## Work function, mean nearest-neighbour distance and surface energy computed for films with (001) faces

The table below lists the work function, mean nearest-neighbour distance and surface energy of 10 films with (001) faces, calculated with r2SCAN in VASP.

| crystal | crystal structure | film | work function (eV) | mean nearest-neighbour distance (Å) | surface energy (J/m²) |
|---|---|---|---|---|---|
| Ru2SiGe(001) | P2_1 | 14.3 Å | 4.58 | 2.4011 | 2.3 |
| W3Mo2Si10(001) | Fmmm | 11.3 Å | 4.15 | 2.5394 | 2.3 |
| MgAl2Cu(001) | Cmcm | 3.5 Å | 4.16 | 2.5114 | 1.6 |
| Zr(001) | fcc | 11.3 Å | 3.80 | 3.1036 | 1.5 |
| ThN(001) | rock salt | 7.7 Å | 2.20 | 2.5217 | 1.3 |
| SrSi2(001) | P4_332 | 4.9 Å | 3.31 | 2.6094 | 0.9 |
| La(001) | fcc | 15.4 Å | 2.69 | 3.6132 | 0.7 |
| ReTeS(001) | F-43m | 10.0 Å | 4.70 | 2.4624 | 0.6 |
| LuBi(001) | rock salt | 12.3 Å | 3.93 | 3.0646 | 0.5 |
| CsO2(001) | I4/mmm | 14.3 Å | 4.31 | 1.8670 | 0.1 |

For most of the crystals, a larger work function goes together with a smaller mean nearest-neighbour distance. Not all crystals follow this pattern. The work function is larger for Zr(001) (3.80 eV) than for ThN(001) (2.20 eV), whereas the mean nearest-neighbour distance of Zr(001) (3.1036 Å) is larger than that of ThN(001) (2.5217 Å). Another departure concerns ReTeS(001), whose work function of 4.70 eV exceeds the 4.31 eV of CsO2(001), while its mean nearest-neighbour distance of 2.4624 Å is larger than the 1.8670 Å obtained for CsO2(001). The mean nearest-neighbour distance ranges from 1.8670 Å for CsO2(001) to 3.6132 Å for La(001).